## Crystals of space group Cm: minimum optical phonon frequency, formation energy and mean nearest-neighbour distance

Below are the minimum optical phonon frequency, formation energy and mean nearest-neighbour distance of 10 crystals of space group Cm. All values come from calculations with SevenNet-l3i5 in SevenNet 0.13.0.

| crystal | min. optical phonon at Γ (cm⁻¹) | formation energy (eV/atom) | mean nearest-neighbour distance (Å) |
|---|---|---|---|
| Al3BiO6 | 70.76 | -2.37 | 1.87 |
| AlGa5N6 | 137.15 | -0.66 | 1.95 |
| Al5CoCu | 113.55 | -0.30 | 2.51 |
| LaTi2BiO6 | -31.37 | -2.63 | 2.05 |
| Cu2HgSiTeSeS2 | 24.93 | -0.28 | 2.33 |
| Al2CoNi | 158.18 | -0.60 | 2.45 |
| Al2GaBN4 | -300.09 | -0.91 | 1.75 |
| Zn4Te2SeS | 43.95 | -0.59 | 2.48 |
| TaReAs3 | 66.32 | -0.28 | 2.54 |
| Al4InSb5 | 37.21 | -0.16 | 2.71 |

At -0.16 eV/atom, the formation energy of Al4InSb5 is the highest in the set. That of LaTi2BiO6, -2.63 eV/atom, is the lowest. Taken over the whole table, a larger mean nearest-neighbour distance is mostly found together with a higher formation energy. Compare Cu2HgSiTeSeS2 and Zn4Te2SeS. Although the formation energy of Cu2HgSiTeSeS2 is higher (-0.28 eV/atom against -0.59 eV/atom), its mean nearest-neighbour distance (2.33 Å) is smaller than the 2.48 Å of Zn4Te2SeS.

For reading the table: a negative phonon frequency represents an imaginary one. The presence of such a frequency means the structure is not stable in this form.